For 10 gallium-doped crystals, the distance to the site's neighbours and change in volume per atom were calculated with PET-OMAD-S using UPET. The results are collected in the following table.

```
crystal     crystal structure                      defect  mean distance to neighbours (Å)  change in volume (%)
CoRuSi2                P4/mmm  Ga-doped, cell of 32 atoms                            2.660                 0.595
PdPt3Si4                   Pm  Ga-doped, cell of 32 atoms                            2.641                 0.274
Zr2Si                  I4/mcm  Ga-doped, cell of 24 atoms                            2.792                 0.561
ZrC                    P6_3mc  Ga-doped, cell of 36 atoms                            2.104                −1.076
SiSn                     R-3m  Ga-doped, cell of 28 atoms                            2.533                −0.025
Si7Ge                      R3  Ga-doped, cell of 32 atoms                            2.409                −0.134
Si5Ge3                    R3m  Ga-doped, cell of 32 atoms                            2.373                 0.106
Mg2ZnCdO4                P4mm  Ga-doped, cell of 32 atoms                            2.117                 0.161
AlInAg2Se4                I-4  Ga-doped, cell of 32 atoms                            2.427                 0.127
AlCuPt2                P4/mmm  Ga-doped, cell of 32 atoms                            2.695                 0.163
```

As a rule, though not without exceptions, a larger change in volume per atom is accompanied by a larger distance to the site's neighbours. A counterexample is provided by Ga-doped Mg2ZnCdO4 and Ga-doped SiSn. The former has the larger change in volume per atom, 0.161 % as opposed to −0.025 %, but the smaller distance to the site's neighbours, 2.117 Å as opposed to 2.533 Å. With a change in volume per atom of 0.161 %, Ga-doped Mg2ZnCdO4 is nearly matched by Ga-doped AlCuPt2 (0.163 %) in this respect, yet the distance to the site's neighbours differs markedly, being 2.117 Å for Ga-doped Mg2ZnCdO4 and 2.695 Å for Ga-doped AlCuPt2.